Crystals of space group R3 and their calculated net spin moments per atom

For 10 crystals of space group R3, the net spin moments per atom were computed at the LAK level with VASP. The results are collected in the table. The crystal structures were relaxed beforehand with PBEsol. No calculation is required for the mean atomic mass, which is determined by the formula.

<table>
<tr><th>crystal</th><th>net moment per atom (μB)</th><th>mean atomic mass (u)</th></tr>
<tr><td>Co3PdPt3</td><td>1.069</td><td>124</td></tr>
<tr><td>V3Al3P8</td><td>0.571</td><td>34</td></tr>
<tr><td>Ti2CoNiO6</td><td>0.500</td><td>31</td></tr>
<tr><td>Mn3WO6</td><td>0.499</td><td>44</td></tr>
<tr><td>NbCr2AlS6</td><td>0.400</td><td>42</td></tr>
<tr><td>NbCr2AlSe6</td><td>0.400</td><td>70</td></tr>
<tr><td>NbCr2AlTe6</td><td>0.384</td><td>99</td></tr>
<tr><td>Ti2AlGaO6</td><td>0.200</td><td>29</td></tr>
<tr><td>La2TiBiO6</td><td>0.100</td><td>63</td></tr>
<tr><td>Sc2TiBiO6</td><td>0.100</td><td>44</td></tr>
</table>

Averaged over the 4 crystals that contain titanium, the net spin moment per atom is 0.225 μB. For the other crystals the average is 0.554 μB. The mean atomic mass and the net spin moment per atom do not appear to be related in any clear way here.